### Calculated distance to the site's neighbours, gap between filled and empty levels and maximum atomic spin moment across arsenic-doped crystals that contain oxygen

The table below lists the distance to the site's neighbours, gap between filled and empty levels and maximum atomic spin moment of 15 arsenic-doped crystals that contain oxygen, all calculated with PBEsol in the unnamed plane-wave code.

| crystal | crystal structure | defect | mean distance to neighbours (Å) | gap between filled and empty levels (eV) | max. spin moment of an atom (μB) |
|---|---|---|---|---|---|
| MgTiO3 | – | As-doped, sheet, cell of 30 atoms | 2.7249 | 0.84 | 0.354 |
| BiFeO3 | R3c | As-doped, cell of 30 atoms | 2.6164 | 0.11 | 3.525 |
| Ta3NbO10 | Amm2 | As-doped, cell of 28 atoms | 2.6106 | 0.76 | 0.361 |
| HfO2 | P2_1/c | As-doped, cell of 24 atoms | 2.5476 | 0.45 | 0.376 |
| In2O3 | R-3c | As-doped, cell of 40 atoms | 2.5019 | 0.00 | 0.354 |
| TiZnO3 | R3c | As-doped, cell of 40 atoms | 2.4028 | 0.30 | 0.292 |
| Ba2ZrTiO6 | P4mm | As-doped, cell of 40 atoms | 2.3954 | 0.00 | 0.291 |
| ZnWO4 | P2/c | As-doped, cell of 24 atoms | 2.3541 | 0.52 | 0.296 |
| LaGaS2O | Pbcm | As-doped, cell of 40 atoms | 2.3274 | 0.24 | 0.247 |
| Li2O | antifluorite | As-doped, cell of 48 atoms | 2.3143 | 0.00 | 0.335 |
| ZrSiO4 | I4_1/a | As-doped, cell of 24 atoms | 2.2430 | 0.35 | 0.288 |
| In2Si2O7 | C2/m | As-doped, cell of 44 atoms | 2.2308 | 0.55 | 0.299 |
| PbTiO3 | P4mm | As-doped, cell of 40 atoms | 1.9266 | 0.21 | 0.159 |
| Ni2SiO4 | spinel | As-doped, cell of 56 atoms | 1.8181 | 0.02 | 1.576 |
| V2O5 | Pmmn | As-doped, cell of 28 atoms | 1.7484 | 0.00 | 0.890 |

The largest maximum atomic spin moment in the table belongs to As-doped BiFeO3 (3.525 μB). The smallest maximum atomic spin moment belongs to As-doped PbTiO3 (0.159 μB). There is no obvious link between maximum atomic spin moment and distance to the site's neighbours among these crystals.